## Calculated Debye temperature, elastic constant C11, elastic constant C44 and density of crystals of space group P4/mmm

For 19 crystals of space group P4/mmm, the Debye temperature, elastic constant C11, elastic constant C44 and density are given in the following table. The values were obtained from calculations with SevenNet-0 in SevenNet.

| crystal | elastic Debye temperature (K) | C11 (GPa) | C44 (GPa) | density (g/cm³) |
|---|---|---|---|---|
| Ba2Sn3PbO9 | 440 | 250.8 | 74.91 | 7.5 |
| TiPbSeO2 | 345 | 250.1 | 25.20 | 7.4 |
| TiPd | 202 | 144.9 | 42.54 | 8.1 |
| Mn5Ni4Pt | 253 | 172.3 | 56.75 | 9.0 |
| KHf2BiO6 | 423 | 291.2 | 63.81 | 8.3 |
| Zn2TeSe | 243 | 99.5 | 27.04 | 6.5 |
| NiPt2W | 285 | 313.6 | 118.67 | 18.1 |
| Mg6Cd2CN | 340 | 103.6 | 26.62 | 3.8 |
| Ta3Nb | 110 | 203.8 | 6.25 | 14.4 |
| Al2CuIr | 210 | 242.1 | 39.83 | 9.4 |
| NaCaO2 | 477 | 116.9 | 24.78 | 2.8 |
| Mg6InSn | 169 | 51.8 | 5.32 | 3.5 |
| TiAl2Cu | 398 | 157.9 | 49.84 | 4.6 |
| Fe2Rh2N | 362 | 332.1 | 25.07 | 9.2 |
| Ta5RuW4 | 205 | 303.7 | 45.82 | 17.1 |
| NbAlPb2O6 | 460 | 303.2 | 87.72 | 8.3 |
| LiNiO2 | 590 | 204.3 | 61.52 | 4.8 |
| Ca2SbF | 265 | 65.1 | 16.66 | 3.6 |
| Ba2TaAlO6 | 508 | 285.3 | 111.05 | 7.3 |

Of all crystals in the table, NiPt2W has the highest density, 18.1 g/cm³, while NaCaO2 has the lowest density, 2.8 g/cm³. As a rule, crystals with a higher elastic constant C11 are seen to have a higher density as well, although there are exceptions. Not all crystals follow the trend, as Ba2TaAlO6 and Mn5Ni4Pt show. The elastic constant C11 is higher for Ba2TaAlO6 (285.3 GPa versus 172.3 GPa), but the density of Ba2TaAlO6, 7.3 g/cm³, is lower than that of Mn5Ni4Pt, 9.0 g/cm³. Ta3Nb and LiNiO2 have nearly the same elastic constant C11, 203.8 GPa and 204.3 GPa, but clearly different values of density: 14.4 g/cm³ for Ta3Nb and 4.8 g/cm³ for LiNiO2. For the 3 crystals that contain tantalum, the density averages 12.9 g/cm³. The remaining crystals average 7.2 g/cm³.

These results do not indicate whether each crystal can be made. Some of the crystals have so far been described only on paper.